Listed below are 9 silicon vacancies with their defect formation energy and density of states near the Fermi level. All values were computed with PBE using VASP.

```json
[
  {"crystal": "V5Si3", "crystal structure": "P6_3/mcm", "defect": "Si vacancy, cell of 31 atoms", "defect formation energy (eV)": 2.1, "DOS within 0.4 eV of the Fermi level (states/eV per atom)": 0.92},
  {"crystal": "Si6SnC", "crystal structure": "R3m", "defect": "Si vacancy (next to 3 Si and 1 Sn), cell of 31 atoms", "defect formation energy (eV)": 1.2, "DOS within 0.4 eV of the Fermi level (states/eV per atom)": 0.24},
  {"crystal": "Si3C", "crystal structure": "P3m1", "defect": "Si vacancy (site 8 of 9), cell of 35 atoms", "defect formation energy (eV)": -0.1, "DOS within 0.4 eV of the Fermi level (states/eV per atom)": 0.17},
  {"crystal": "TiSi2", "crystal structure": "Fddd", "defect": "Si vacancy, cell of 35 atoms", "defect formation energy (eV)": 2.5, "DOS within 0.4 eV of the Fermi level (states/eV per atom)": 0.46},
  {"crystal": "WMoSi3Ge", "crystal structure": "P2_1/m", "defect": "Si vacancy (next to 2 Ge, 2 Mo, 3 Si and 3 W), cell of 23 atoms", "defect formation energy (eV)": 2.4, "DOS within 0.4 eV of the Fermi level (states/eV per atom)": 0.38},
  {"crystal": "TiCoNiSi6", "crystal structure": "P3m1", "defect": "Si vacancy (next to 3 Co, 1 Ni and 6 Si), cell of 35 atoms", "defect formation energy (eV)": 1.9, "DOS within 0.4 eV of the Fermi level (states/eV per atom)": 0.36},
  {"crystal": "ZrTi3Si8", "crystal structure": "Amm2", "defect": "Si vacancy (next to 6 Si, 4 Ti and 2 Zr), cell of 35 atoms", "defect formation energy (eV)": 1.0, "DOS within 0.4 eV of the Fermi level (states/eV per atom)": 0.32},
  {"crystal": "Si5GeC4", "crystal structure": "Imm2", "defect": "Si vacancy (next to 3 C), cell of 29 atoms", "defect formation energy (eV)": 0.7, "DOS within 0.4 eV of the Fermi level (states/eV per atom)": 0.09},
  {"crystal": "HfTi2TaSi8", "crystal structure": "Pm", "defect": "Si vacancy (site 4 of 8), cell of 23 atoms", "defect formation energy (eV)": 0.9, "DOS within 0.4 eV of the Fermi level (states/eV per atom)": 0.30}
]
```

Crystals with a higher density of states near the Fermi level tend to have a higher defect formation energy as well. Compare the Si vacancy in V5Si3 and the Si vacancy in TiSi2. The density of states near the Fermi level is higher for the Si vacancy in V5Si3 (0.92 states/eV per atom) than for the Si vacancy in TiSi2 (0.46 states/eV per atom), while the defect formation energy is lower for the Si vacancy in V5Si3 (2.1 eV) than for the Si vacancy in TiSi2 (2.5 eV). No crystal in the table exceeds the density of states near the Fermi level of the Si vacancy in V5Si3, which is 0.92 states/eV per atom. None falls below that of the Si vacancy in Si5GeC4, which is 0.09 states/eV per atom. Dividing the table by whether the crystals contain carbon gives 3 crystals with a mean density of states near the Fermi level of 0.17 states/eV per atom and a remainder with a mean of 0.46 states/eV per atom.

The energies refer to neutral defects, with the pure elements as the source and sink of atoms.